What follows is a table of substitution energy, density of states near the Fermi level and change in volume per atom for 10 boron-doped crystals, all of it calculated with r2SCAN in VASP.

| crystal | crystal structure | defect | substitution energy (eV) | DOS within 0.4 eV of the Fermi level (states/eV per atom) | change in volume (%) |
|---|---|---|---|---|---|
| Ge2PbC3 | P3m1 | B-doped, cell of 24 atoms | 0.285 | 0.083 | -4.279 |
| Si2GeC | Pmm2 | B-doped, cell of 32 atoms | -0.682 | 0.107 | -3.192 |
| ZrTa2C3 | P-3m1 | B-doped, cell of 36 atoms | 0.641 | 0.260 | 0.521 |
| HfTaC2 | P4/mmm | B-doped, cell of 32 atoms | 0.300 | 0.210 | 0.607 |
| Zr2CS | P6_3/mmc | B-doped, cell of 32 atoms | 0.611 | 0.204 | 0.735 |
| Hf6C5 | C2/m | B-doped, cell of 33 atoms | 1.394 | 0.208 | 0.742 |
| HfTi2CN2 | I4/mmm | B-doped, cell of 30 atoms | 1.305 | 0.349 | 0.764 |
| HfTiC2 | R-3m | B-doped, cell of 28 atoms | 1.381 | 0.162 | 0.784 |
| YC2 | I4/mmm | B-doped, cell of 24 atoms | 0.533 | 0.246 | 1.116 |
| Hf4CN2 | I-4m2 | B-doped, cell of 35 atoms | 2.680 | 0.450 | 1.192 |

Of all the crystals in the table, B-doped Hf4CN2 has the largest change in volume per atom, 1.192 %. The smallest change in volume per atom, -4.279 %, belongs to B-doped Ge2PbC3. The change in volume per atom and the substitution energy largely move in step: the larger the one, the higher the other, as a rule. The tendency does not hold for B-doped YC2 compared with B-doped Hf6C5. Although the change in volume per atom of B-doped YC2 is larger (1.116 % against 0.742 %), its substitution energy, 0.533 eV, is lower than the 1.394 eV of B-doped Hf6C5. Splitting the table in two, I get a mean change in volume per atom of 0.818 % for the 5 crystals that contain hafnium and of -1.020 % for the rest.

These are neutral defects, with energies counted for atoms exchanged with the pure elements.